The table below lists the Debye temperature, elastic constant C12 and Poisson's ratio of 8 crystals of four elements, which I calculated with PET-OMAD-S in UPET 0.3.1. The mean atomic mass comes straight from the formula. It is not an output of the calculations.

\begin{tabular}{lrrrrr}
\hline
crystal & structure & elastic Debye temperature (K) & mean atomic mass (u) & C12 (GPa) & Poisson's ratio \\
\hline
Sc2AlInN4 & P3m1 & 456 & 36.0 & 115 & 0.355 \\
In8As4PN3 & R3m & 240 & 80.7 & 49 & 0.343 \\
MgAl4CdS8 & F-43m & 386 & 35.8 & 73 & 0.338 \\
AlCuAgPt & P4/mmm & 305 & 98.4 & 111 & 0.329 \\
CdSnTeSe & P4/mmm & 211 & 109.4 & 51 & 0.301 \\
Ga3InTl2P6 & P-4m2 & 280 & 76.5 & 31 & 0.296 \\
AlAgSiTe4 & I-4 & 202 & 96.2 & 23 & 0.251 \\
Na2LiInP2 & P-4m2 & 339 & 38.3 & 11 & 0.239 \\
\hline
\end{tabular}

Start with the extremes. Sc2AlInN4 has the highest Poisson's ratio in the table, at 0.355. Na2LiInP2 has the lowest, at 0.239. The Poisson's ratio and the elastic constant C12 tend to rise together in this table. A crystal with a higher Poisson's ratio will most often have a higher elastic constant C12. A few may break the pattern. Here is a case that breaks the rule. In8As4PN3 has a Poisson's ratio of 0.343, AlCuAgPt one of 0.329. So the Poisson's ratio is higher for In8As4PN3. Its elastic constant C12 is 49 GPa, though, and that is lower than 111 GPa for AlCuAgPt.